The table gives formation energy and reflectance at 589 nm for 14 crystals that contain iron, calculated with r2SCAN in VASP. Unlike the other columns, mean atomic mass follows from the formula alone.

| crystal | formation energy (eV/atom) | mean atomic mass (u) | reflectance at 589 nm (%) |
|---|---|---|---|
| FeNi6Sn (P4/mmm) | -0.1175 | 66 | 70 |
| Fe2CoSi (F-43m) | -0.3300 | 50 | 63 |
| Fe4Co2SiGe (Pmn2_1) | -0.2207 | 55 | 61 |
| In3Fe (P4_2/mnm) | 0.1357 | 100 | 51 |
| In6FeOs (Pmn2_1) | 0.0304 | 117 | 49 |
| FeSi (P2_13) | -0.2796 | 42 | 48 |
| In12FeOs3 (Amm2) | -0.0225 | 125 | 46 |
| FeSi2 (P4/mmm) | -0.2170 | 37 | 46 |
| FeRuSi4 (P4/mmm) | -0.2647 | 45 | 42 |
| FeRuSi4 (Pmma) | -0.2865 | 45 | 41 |
| Mn2FeNiO6 (R3) | -1.7658 | 32 | 33 |
| TaFePb2O6 (P4/mmm) | -2.0388 | 75 | 23 |
| Ti2FeNiO6 (R3) | -2.5412 | 31 | 18 |
| TiFeO3 (R-3) | -2.5831 | 30 | 8 |

Crystals with a higher reflectance at 589 nm mostly have a higher formation energy as well. Not every pair follows the tendency. Fe2CoSi has a higher reflectance at 589 nm than In12FeOs3 (63 % and 46 %), but its formation energy is lower (-0.3300 eV/atom and -0.0225 eV/atom). Mean reflectance at 589 nm: 20 % for the 4 crystals that contain oxygen, 52 % for the rest. The lowest reflectance at 589 nm is that of TiFeO3, 8 %. The highest is that of FeNi6Sn, 70 %. Whether every one of these crystals can actually be made is not something these calculations reveal. Some are known only on paper.